## Crystals of three elements: maximum atomic spin moments

The maximum atomic spin moments in the following table were computed in VASP with PBE0, for 7 crystals of three elements. The structures used here come from an earlier relaxation with PBEsol, not with the method used for these values. The mean atomic mass is given by the formula alone, so it is not a calculated result.

```
crystal  structure  mean atomic mass (u)  max. spin moment of an atom (μB)
Gd2SeO2      P-3m1                    85                             6.849
CePO4       P6_222                    39                             0.977
LaGdO3        P3m1                    69                             6.847
Li2FeO4       Cmcm                    19                             1.516
Ce2AsN        P3m1                    92                             0.943
Na2FeO3     Cmc2_1                    25                             3.282
GdYO3         P3m1                    59                             6.842
```

The maximum atomic spin moment does not follow the mean atomic mass in any obvious pattern here. Gd2SeO2 has the largest maximum atomic spin moment in the table, 6.849 μB, and Ce2AsN the smallest, 0.943 μB. If you separate the 3 crystals that contain gadolinium from the others, the mean maximum atomic spin moment comes to 6.846 μB for them and 1.679 μB for the rest.